**Table of lattice parameter a, longitudinal speed of sound and transverse speed of sound: crystals with the rock-salt structure**

The table gives lattice parameter a, longitudinal speed of sound and transverse speed of sound for 9 crystals with the rock-salt structure, calculated with r2SCAN+rVV10 in VASP 6.6.1.

| crystal | a (Å) | longitudinal speed of sound (km/s) | transverse speed of sound (km/s) |
|---|---|---|---|
| TiN | 4.23 | 10.28 | 6.128 |
| ScN | 4.50 | 10.18 | 6.317 |
| YN | 4.89 | 7.70 | 4.724 |
| NaF | 4.55 | 6.45 | 3.826 |
| CdS | 5.44 | 4.84 | 2.594 |
| GeSe | 5.60 | 4.79 | 2.935 |
| SnS | 5.78 | 4.54 | 2.558 |
| YBi | 6.30 | 3.73 | 2.166 |
| EuTe | 6.49 | 3.25 | 1.910 |

Crystals with a higher longitudinal speed of sound mostly have a smaller lattice parameter a. Not every pair follows the tendency. YN has a higher longitudinal speed of sound than NaF (7.70 km/s and 6.45 km/s), but its lattice parameter a is larger (4.89 Å and 4.55 Å). Of the crystals listed, EuTe has the largest lattice parameter a (6.49 Å). The smallest belongs to TiN (4.23 Å).